Distance to the site's neighbours and change in volume per atom for lanthanum-doped crystals that contain oxygen

The distance to the site's neighbours and change in volume per atom given here for 7 lanthanum-doped crystals that contain oxygen come from LDA calculations in VASP.

```
crystal    crystal structure                      defect  mean distance to neighbours (Å)  change in volume (%)
Ba2ScNbO6              Fm-3m  La-doped, cell of 30 atoms                           2.8043                −1.033
ZrO2                  P2_1/c  La-doped, cell of 24 atoms                           2.3541                 4.413
Sr2TiRuO6             P4/mmm  La-doped, cell of 40 atoms                           2.6856                 0.267
BaNbO3              P6_3/mmc  La-doped, cell of 30 atoms                           2.8892                −0.905
Zr2SiGeO8                I-4  La-doped, cell of 24 atoms                           2.3958                 5.473
MgZn2O3                   Cm  La-doped, cell of 36 atoms                           2.2456                 4.205
Ba2CaIrO6              Fm-3m  La-doped, cell of 30 atoms                           2.8480                −1.055
```

The largest distance to the site's neighbours belongs to La-doped BaNbO3 (2.8892 Å), the smallest distance to the site's neighbours to La-doped MgZn2O3 (2.2456 Å). Where the distance to the site's neighbours is larger, the change in volume per atom is mostly smaller. The tendency fails for La-doped Zr2SiGeO8 compared with La-doped MgZn2O3: distance to the site's neighbours 2.3958 Å against 2.2456 Å, yet change in volume per atom 5.473 % against 4.205 %, so its change in volume per atom is larger despite its larger distance to the site's neighbours. Of the crystals, 3 contain barium. Their mean distance to the site's neighbours is 2.8472 Å, against 2.4203 Å for the rest.